### Density and volume per atom of crystals of space group P-6m2, as calculated

The table below lists 15 crystals of space group P-6m2 with their density and volume per atom. All of these values come from PBEsol calculations run in the unnamed plane-wave code.

| crystal | density (g/cm³) | volume per atom (Å³) |
|---|---|---|
| BaSrNi2S6 | 4.5 | 19.84 |
| MnMoN2 | 8.2 | 9.02 |
| In3Ag4Au | 10.3 | 19.61 |
| AgSn3 | 8.1 | 23.85 |
| InAg2Au | 12.0 | 18.18 |
| Cr3Fe3Sn2 | 8.6 | 13.56 |
| CaMg14W | 2.6 | 22.22 |
| Nb2CN | 8.2 | 10.70 |
| InAu2Bi | 12.7 | 23.53 |
| TaNb7N8 | 9.4 | 10.44 |
| HfTiWC | 12.0 | 14.64 |
| NbRuGe | 9.8 | 15.09 |
| Ti2CN | 4.5 | 11.31 |
| HfCrN2 | 10.8 | 9.91 |
| Li2TaNbP2Cl2 | 5.1 | 17.10 |

Sorting by density tells you little about the volume per atom. The two don't follow each other in any obvious way in this set. Everything here follows from one relation: density is mean atomic mass divided by volume per atom. Using u and Å³, we multiply by 1.6605 to get g/cm³. The volume per atom spans from 9.02 Å³ for MnMoN2 up to 23.85 Å³ for AgSn3. MnMoN2 (8.2 g/cm³) and AgSn3 (8.1 g/cm³) are close in density. In volume per atom they are clearly apart, at 9.02 Å³ and 23.85 Å³.